### Crystals of four elements and their volume per atom, density and bulk modulus

The volume per atom, density and bulk modulus given here for 9 crystals of four elements are calculated values, obtained with MACE-MPA-0 in MACE.

<table>
<tr><th>crystal</th><th>structure</th><th>volume per atom (Å³)</th><th>density (g/cm³)</th><th>bulk modulus (GPa)</th></tr>
<tr><td>Al2GaAg3O6</td><td>C2/m</td><td>11.844</td><td>6.35</td><td>150.4</td></tr>
<tr><td>NbVBC</td><td>R3m</td><td>10.617</td><td>6.52</td><td>280.2</td></tr>
<tr><td>NbIr2MoSi2</td><td>Pmn2_1</td><td>14.488</td><td>12.02</td><td>264.3</td></tr>
<tr><td>Ca4SnPbO8</td><td>P2/m</td><td>13.927</td><td>5.23</td><td>111.5</td></tr>
<tr><td>Cu2ReMoO6</td><td>R-3</td><td>11.218</td><td>7.48</td><td>166.3</td></tr>
<tr><td>NiCu2Pd3Sn2</td><td>Pmmm</td><td>15.277</td><td>10.09</td><td>127.8</td></tr>
<tr><td>Sc2AlGa2N5</td><td>R3m</td><td>10.179</td><td>5.32</td><td>214.7</td></tr>
<tr><td>Sr2YInSe5</td><td>Cmc2_1</td><td>28.440</td><td>5.02</td><td>35.2</td></tr>
<tr><td>Sr2SnPbO6</td><td>Fm-3m</td><td>14.845</td><td>6.68</td><td>129.2</td></tr>
</table>

The highest bulk modulus in the table is found for NbVBC (280.2 GPa), the lowest for Sr2YInSe5 (35.2 GPa). A general tendency is observed for the bulk modulus to fall as the volume per atom rises. An exception is formed by NbIr2MoSi2 and Al2GaAg3O6: NbIr2MoSi2 has the larger volume per atom (14.488 Å³ against 11.844 Å³), yet its bulk modulus is higher (264.3 GPa against 150.4 GPa).